The table lists the elastic constant C12 and elastic constant C13 of 12 crystals that contain zirconium, calculated with PBEsol in GPAW. The mean atomic mass followed directly from the chemical formula.

\begin{tabular}{lrrr}
\hline
crystal & C12 (GPa) & C13 (GPa) & mean atomic mass (u) \\
\hline
LuZrHf2 (P-6m2) & 53.69 & 53.83 & 156 \\
ZrWC (P3m1) & 154.74 & 133.91 & 96 \\
ZrSnSe4 (I-4) & 7.47 & 14.82 & 88 \\
ZrHfSiC (P4/mmm) & 144.54 & 59.82 & 77 \\
Ba2ZrO4 (I4/mmm) & 56.87 & 69.51 & 61 \\
ZrHfO4 (R-3m) & 163.07 & 216.13 & 56 \\
Sr2ZrHfO6 (P4/mmm) & 74.65 & 74.69 & 54 \\
ZrMoN2 (P4/mmm) & 328.84 & 132.21 & 54 \\
ZrNb3N4 (P-6m2) & 195.31 & 163.38 & 53 \\
ZrSiS (P4/nmm) & 85.38 & 81.63 & 50 \\
ZrVC2 (P4/mmm) & 170.25 & 106.11 & 42 \\
ZrH2 (I4/mmm) & 100.58 & 115.88 & 31 \\
\hline
\end{tabular}

Where the elastic constant C12 was higher, the elastic constant C13 was usually higher too. One exception was ZrMoN2: its elastic constant C12 was higher than that of ZrHfO4 (328.84 GPa against 163.07 GPa), yet its elastic constant C13 was lower (132.21 GPa against 216.13 GPa). The elastic constant C13 ranged from 14.82 GPa for ZrSnSe4 to 216.13 GPa for ZrHfO4.